**Computed mean nearest-neighbour distance and surface energy of films with (110) faces that contain molybdenum**

Each row is one of 15 films with (110) faces that contain molybdenum, and the columns give the mean nearest-neighbour distance and surface energy. The numbers are calculated, using MACE-MPA-0 as implemented in MACE 0.3.16.

```
crystal        crystal structure    film  mean nearest-neighbour distance (Å)  surface energy (J/m²)
W4Mo(110)                   C2/m   4.2 Å                                 2.55                  3.364
TaWMo(110)                  I4mm  11.2 Å                                 2.72                  2.965
Mo(110)                      bcc   6.7 Å                                 2.71                  2.830
Ta4WMo5(110)              P4/mmm   4.5 Å                                 2.65                  2.612
Ta2CoMo(110)             Heusler   8.9 Å                                 2.65                  2.494
WMoN(110)                   Imma   5.9 Å                                 2.03                  2.363
TiMoN(110)                I4_1md   4.4 Å                                 1.97                  2.357
W2MoSi6(110)                Fmmm   5.9 Å                                 2.46                  2.336
Mo6C5(110)                  C2/m   8.9 Å                                 2.03                  2.310
MnAl2Mo3(110)               P4mm   8.7 Å                                 2.56                  2.135
CrAlMo(110)                 I4mm   4.3 Å                                 2.50                  1.961
Ti2AlMo(110)             Heusler   6.7 Å                                 2.67                  1.948
WMoSi3Ge(110)               P4mm   9.2 Å                                 2.56                  1.789
NiMoSi(110)         half-Heusler   4.0 Å                                 2.29                  1.696
WMoGe4(110)                 Cmme   6.1 Å                                 2.60                  1.659
```

Sorting by mean nearest-neighbour distance tells you little about the surface energy. The two don't follow each other in any obvious way in this set. A quick split helps here: the 3 crystals that contain silicon come to 1.940 J/m² in mean surface energy, the others to 2.417 J/m². W4Mo(110) and MnAl2Mo3(110) have nearly the same mean nearest-neighbour distance, 2.55 Å and 2.56 Å, but their surface energy differs clearly: 3.364 J/m² against 2.135 J/m². Of all the crystals here, W4Mo(110) has the highest surface energy, at 3.364 J/m², and WMoGe4(110) has the lowest, at 1.659 J/m².